The table lists the mean nearest-neighbour distances of 14 crystals of space group I4/mmm, calculated with r2SCAN in the unnamed plane-wave code. The mean atomic mass is not a calculated result but follows from the formula.

```
crystal       mean nearest-neighbour distance (Å)  mean atomic mass (u)
Sc3BN4                                       1.89                    25
Sc3GaN4                                      2.20                    33
Na2La2Si3O10                                 1.89                    33
YNi2B2C                                      1.85                    40
TiNb4N5                                      2.15                    49
SrAg2Si2                                     2.65                    72
Nb7V                                         2.81                    88
Bi2SeO2                                      2.51                   106
Ta2NbCo2Cu                                   2.66                   106
MoSn2                                        2.89                   111
YScPb                                        3.13                   114
LaIr2Si2                                     2.57                   116
Ba3Zr2Te7                                    3.03                   124
InAu4Sn2Sb                                   2.82                   158
```

Where the mean nearest-neighbour distance is larger, the mean atomic mass is mostly higher as well. One exception: Nb7V has a larger mean nearest-neighbour distance than LaIr2Si2 (2.81 Å against 2.57 Å), while its mean atomic mass is lower (88 u against 116 u).